This screening covered 16 crystals of three elements. Their Young's modulus and mean nearest-neighbour distance were computed with PBEsol in Quantum ESPRESSO and are collected in the table. The mean atomic mass is not a calculated result. It follows directly from the chemical formula.

| crystal | structure | Young's modulus (GPa) | mean nearest-neighbour distance (Å) | mean atomic mass (u) |
|---|---|---|---|---|
| Ba3PbTe4 | Pm-3m | 45 | 3.421 | 141 |
| Rb4BrCl3 | Pm-3m | 20 | 3.313 | 66 |
| K4HBr3 | Pm-3m | 22 | 3.208 | 50 |
| Na4I3Cl | Pm-3m | 25 | 3.131 | 64 |
| NaSrP | half-Heusler | 49 | 3.021 | 47 |
| La3AlC | Pm-3m | 88 | 2.780 | 91 |
| Cd4Te3Se | Pmm2 | 39 | 2.729 | 114 |
| BaCu2Se2 | I4/mmm | 67 | 2.648 | 84 |
| SrAg2Si2 | I4/mmm | 123 | 2.629 | 72 |
| VOsSb | half-Heusler | 147 | 2.605 | 121 |
| BaCd3F8 | Pm-3m | 58 | 2.394 | 52 |
| VMo2N3 | R32 | 574 | 2.111 | 47 |
| ZrSnO4 | P2_1/c | 255 | 2.071 | 46 |
| Al2GaN3 | I4/mmm | 474 | 2.027 | 28 |
| VBS4 | I-4 | 31 | 1.964 | 32 |
| HfGeO4 | P2/c | 152 | 1.914 | 53 |

Of all the crystals in the table, VMo2N3 has the highest Young's modulus (574 GPa) and Rb4BrCl3 has the lowest Young's modulus (20 GPa). There is a general trend for the Young's modulus to fall as the mean nearest-neighbour distance rises, although it does not hold for every crystal. La3AlC goes against the trend when set beside VBS4. Its mean nearest-neighbour distance is larger, 2.780 Å against 1.964 Å, while its Young's modulus is higher, 88 GPa against 31 GPa. Compare VMo2N3 (mean nearest-neighbour distance 2.111 Å, Young's modulus 574 GPa) with ZrSnO4 (mean nearest-neighbour distance 2.071 Å, Young's modulus 255 GPa). The mean nearest-neighbour distance nearly agrees, while the Young's modulus does not.